The table below lists the ionisation energy and minimum direct gap of 6 films with (001) faces that contain oxygen. I calculated all values with r2SCAN in the unnamed code. All calculations start from structures relaxed with another method, PBE.

```
crystal       crystal structure    film  ionisation energy (eV)  minimum direct gap (eV)
Mg2ZnO3(001)               Immm   4.5 Å                    4.06                     0.90
GaInO3(001)                C2/m  17.9 Å                    6.74                     0.94
MgGeO3(001)                C2/m  11.5 Å                    6.62                     1.93
ZnSnO3(001)                C2/m   7.6 Å                    8.03                     2.13
YTaO4(001)                 P2_1   5.4 Å                    3.69                     3.14
SrMgO2(001)                Pnma   5.7 Å                    5.43                     3.54
```

Of all entries, SrMgO2(001) has the largest minimum direct gap, at 3.54 eV, and Mg2ZnO3(001) the smallest, at 0.90 eV. The ionisation energy and minimum direct gap columns show no clear relation to each other.